### Sheets that contain antimony: calculated layer spacing, band gap, mean nearest-neighbour distance and energy above the bulk

The table lists layer spacing, band gap, mean nearest-neighbour distance and energy above the bulk for 7 sheets that contain antimony, all calculated at the rVV10 level with VASP.

| crystal | form | layer spacing (Å) | band gap (eV) | mean nearest-neighbour distance (Å) | energy above the bulk (J/m²) |
|---|---|---|---|---|---|
| CdAgSb3 | 2 layers | 8.5775 | 0.0 | 2.94 | 0.57 |
| GeSb2Te3Se | 2 layers | 13.9224 | 0.0 | 2.98 | 0.60 |
| SnBiSbSe4 | 2 layers | 13.2103 | 0.3 | 2.95 | 0.42 |
| SnSb2Te4 | 2 layers | 14.0821 | 0.4 | 3.12 | 0.46 |
| InSbSe3 | 2 layers | 9.4237 | 0.4 | 2.83 | 0.41 |
| SbSe2 | 2 layers | 5.0753 | 0.7 | 2.57 | 0.50 |
| SbS2 | 4 layers | 5.2478 | 1.0 | 2.36 | 0.60 |

Broadly, where the layer spacing is larger, the mean nearest-neighbour distance is larger too. Compare InSbSe3 with CdAgSb3. The layer spacing of InSbSe3 is 9.4237 Å, that of CdAgSb3 8.5775 Å, and yet the mean nearest-neighbour distance of InSbSe3 (2.83 Å) is smaller than that of CdAgSb3 (2.94 Å). Of all entries, SnSb2Te4 has the largest layer spacing (14.0821 Å) and SbSe2 the smallest (5.0753 Å).